**Shear modulus, longitudinal speed of sound and elastic constant C33 of crystals of space group P3m1**

The table lists the shear modulus, longitudinal speed of sound and elastic constant C33 of 19 crystals of space group P3m1. All values were calculated with MACE-MPA-0 in MACE.

```
crystal	shear modulus (GPa)	longitudinal speed of sound (km/s)	C33 (GPa)
ZrTaCN	152	6.8	517.6
TaV4CN4	107	7.3	536.9
CoCuAgIr	57	4.3	217.5
AlCoCu	56	5.6	259.8
InCoNi2Sb	51	4.6	204.2
LaGdSeO2	50	4.9	183.2
CoNiPdSi6	43	6.7	241.8
FeNi2Ir3Si3	39	4.8	250.5
Al3CoAg2	37	4.8	198.4
TaMo5N6	33	5.5	379.5
Al2CuAg	28	4.6	160.9
Ga3SbAs2	26	4.1	106.9
MgZn2HgS4	21	4.4	109.7
Al2In2Sb2PN	21	4.3	111.0
Zn2SeO	16	4.2	130.7
Mg3Cd3SeS5	16	4.6	85.2
LiInS2	15	4.1	55.2
Ge2SnTeSe2	13	2.9	25.1
Cd4Hg2Te5S	12	2.9	58.8
```

- The shear modulus and the elastic constant C33 tend to rise together. There may be exceptions.
- The tendency does not hold for InCoNi2Sb and TaMo5N6. The shear modulus of InCoNi2Sb is 51 GPa, that of TaMo5N6 is 33 GPa. The elastic constant C33 of InCoNi2Sb is 204.2 GPa, that of TaMo5N6 is 379.5 GPa, so it is lower for InCoNi2Sb.
- TaV4CN4 has the highest elastic constant C33, with 536.9 GPa. Ge2SnTeSe2 has the lowest, with 25.1 GPa.
- Take the 3 crystals that contain tantalum. Their elastic constants C33 average 478.0 GPa. The remaining crystals average 149.9 GPa.

Calculations of this kind do not show whether all of these crystals can be made. Some of them exist only on paper.